Below you'll find density and lattice parameter a for 12 crystals with the wurtzite structure. These are calculated values (CHGNet 0.3.0, run in the chgnet package). The mean atomic mass isn't a calculated result. It follows directly from the formula.

| crystal | mean atomic mass (u) | density (g/cm³) | a (Å) |
|---|---|---|---|
| ZnTe | 96 | 5.4 | 4.343 |
| InAs | 95 | 5.3 | 4.353 |
| SnS | 75 | 4.1 | 4.944 |
| GaAs | 72 | 5.0 | 4.054 |
| CdO | 64 | 6.2 | 3.664 |
| AlAs | 51 | 3.6 | 4.025 |
| BAs | 43 | 5.1 | 3.406 |
| GaN | 42 | 6.0 | 3.218 |
| ZnO | 41 | 5.4 | 3.293 |
| CuO | 40 | 5.8 | 3.126 |
| MnN | 34 | 5.8 | 2.996 |
| MgS | 28 | 2.0 | 4.047 |

Going up in lattice parameter a, the mean atomic mass mostly goes up as well: a larger lattice parameter a tends to come with a higher mean atomic mass. MgS doesn't fit that tendency. Its lattice parameter a is larger than that of GaN (4.047 Å against 3.218 Å), yet its mean atomic mass is lower (28 u against 42 u). SnS also goes against the trend when compared with ZnTe. Its lattice parameter a is larger at 4.944 Å against 4.343 Å, while its mean atomic mass is lower at 75 u against 96 u. GaAs and MgS are practically tied on lattice parameter a (4.054 Å vs. 4.047 Å), while the mean atomic mass differs clearly (72 u vs. 28 u). Of all the crystals listed, SnS has the largest lattice parameter a and MnN the smallest lattice parameter a: 4.944 Å and 2.996 Å, respectively. Down one group of the periodic table, BAs 3.406 Å, AlAs 4.025 Å, GaAs 4.054 Å, InAs 4.353 Å, the lattice parameter a climbs at each step.